Calculated values of lattice parameter b, lattice parameter a and band gap for 6 crystals of space group Pm that contain arsenic follow. All runs used PBE+D3(BJ) in the unnamed plane-wave code.

| crystal | b (Å) | a (Å) | band gap (eV) |
|---|---|---|---|
| Al3B5As8 | 3.2950 | 6.1998 | 0.00 |
| As4Se2S2BrCl3 | 3.6764 | 7.8784 | 1.23 |
| As2SeSBrCl | 3.6963 | 8.0149 | 1.24 |
| As4Se2S2Br3Cl | 3.7140 | 8.0414 | 1.17 |
| SbAs7 | 3.8515 | 6.6757 | 0.00 |
| SbAs3Te3Se3 | 3.9756 | 6.9406 | 0.00 |

The largest lattice parameter a belongs to As4Se2S2Br3Cl, the smallest to Al3B5As8. Band gap and lattice parameter a mostly rise together here. Compare As4Se2S2BrCl3 and As4Se2S2Br3Cl: the band gap is 1.23 eV against 1.17 eV, the lattice parameter a 7.8784 Å against 8.0414 Å, so As4Se2S2BrCl3 combines a larger band gap with a lattice parameter a that is smaller.